Mean nearest-neighbour distance, density and formation energy for a set of crystals of space group Immm

For 11 crystals of space group Immm, we calculated the mean nearest-neighbour distance, density and formation energy with PET-OMat-S as implemented in UPET 0.3.1. The calculations do not provide the mean atomic mass. It is obtained from the formula of each crystal. The calculations say nothing about whether each of these crystals can be made. Several exist only on paper.

```
crystal      mean nearest-neighbour distance (Å)  density (g/cm³)  mean atomic mass (u)  formation energy (eV/atom)
ScGa2N3                                     2.13              6.0                    38                     -0.6466
Zr2Ti3N5                                    2.16              6.2                    40                     -1.7456
Zr4CrN5                                     2.22              7.0                    49                     -1.5013
MnNi5PtRu                                   2.54             11.0                    81                     -0.0303
PtRu3                                       2.58             14.0                   125                      0.3807
W3MoSi8                                     2.61              8.8                    73                     -0.3710
Cd3Se2S                                     2.80              6.4                    88                     -0.4864
PtGe2Te3                                    2.85              8.1                   121                     -0.0941
Ba2Mn2BiSb3                                 3.07              6.3                   120                     -0.4459
AlIn5Sb6                                    3.08              6.6                   111                      0.0901
SnPb2TeSe2                                  3.09              7.3                   136                     -0.4639
```

The formation energy mostly increases with the density, so a higher density usually means a higher formation energy. A departure from this pattern appears for Zr4CrN5 and Ba2Mn2BiSb3. The density is higher for Zr4CrN5 (7.0 g/cm³) than for Ba2Mn2BiSb3 (6.3 g/cm³), yet the formation energy is lower for Zr4CrN5 (-1.5013 eV/atom) than for Ba2Mn2BiSb3 (-0.4459 eV/atom). For the 3 crystals that contain nitrogen, the mean formation energy is -1.2978 eV/atom. The remaining crystals average -0.1776 eV/atom.